### Results for films that contain iron: maximum atomic spin moment and work function

Listed below are 11 films that contain iron with their maximum atomic spin moment and work function, as obtained from PBE calculations in GPAW 26.7.0. The geometries are those obtained from an earlier relaxation with PBEsol.

```
crystal	crystal structure	film	max. spin moment of an atom (μB)	work function (eV)
FeF2(001)	rutile	4.2 Å	3.67	3.237
FeCo4(001)	C2/m	5.3 Å	2.39	3.522
MgFeCuMo(110)	P4mm	7.5 Å	2.64	3.953
Fe3Co(010)	Cmmm	5.9 Å	2.60	4.000
InFeCo2(110)	Heusler	4.2 Å	2.60	4.253
Fe2TeSe(11-20)	P-6m2	5.8 Å	1.67	4.280
FePd(11-20)	R-3m	8.0 Å	2.99	4.468
Fe3Ni2(001)	–	13 Å, Ni at the surface	2.60	4.476
Al2Fe3Co5(110)	–	10 Å, Al at the surface	2.65	4.595
FeB(001)	Pnma	5.9 Å	1.92	4.725
Fe3Ni5Ru2(110)	–	9 Å, Ru at the surface	2.60	4.838
```

No clear relation between the work function and the maximum atomic spin moment is seen in this table.